This table summarises the minimum direct gap, electron affinity and ionisation energy of 11 films that contain chlorine. Each value comes from an r2SCAN calculation run in GPAW 26.7.0.

| crystal | crystal structure | film | minimum direct gap (eV) | electron affinity (eV) | ionisation energy (eV) |
|---|---|---|---|---|---|
| SrCaPCl(110) | P4/mmm | 12.1 Å | 1.1 | 2.43 | 3.500 |
| Cs3BrCl2(11-20) | P-3m1 | 9.9 Å | 4.6 | 0.87 | 5.498 |
| CsICl2(10-10) | R-3m | 5.4 Å | 2.4 | 3.70 | 6.071 |
| YClO(100) | P4/nmm | 9.7 Å | 5.3 | 1.29 | 6.166 |
| RbK2Cl3(010) | Immm | 9.5 Å | 5.6 | 0.80 | 6.425 |
| PbClF(11-20) | P6_3/mmc | 6.4 Å | 3.7 | 2.73 | 6.454 |
| K5Br2Cl3(100) | C2/m | 19.9 Å | 4.5 | 2.14 | 6.570 |
| LiAgCl2(10-10) | R-3m | 7.5 Å | 2.7 | 3.84 | 6.582 |
| NaCl(001) | rock salt | 11.2 Å | 5.9 | 1.11 | 7.037 |
| BaCl2(111) | fluorite | 8.4 Å | 6.2 | 1.30 | 7.405 |
| CaCl2(010) | Pnnm | 6.5 Å | 6.1 | 2.04 | 8.086 |

Crystals with a higher ionisation energy generally have a larger minimum direct gap as well, although the trend is not without exceptions. The tendency does not hold for LiAgCl2(10-10) and YClO(100). The ionisation energy is 6.582 eV for LiAgCl2(10-10) and 6.166 eV for YClO(100), while the minimum direct gap is 2.7 eV and 5.3 eV respectively, so the minimum direct gap of LiAgCl2(10-10) is smaller. A near-identical ionisation energy, 6.071 eV for CsICl2(10-10) and 6.166 eV for YClO(100), does not bring a similar minimum direct gap. The values are 2.4 eV and 5.3 eV. The ionisation energy ranges from 3.500 eV for SrCaPCl(110) to 8.086 eV for CaCl2(010).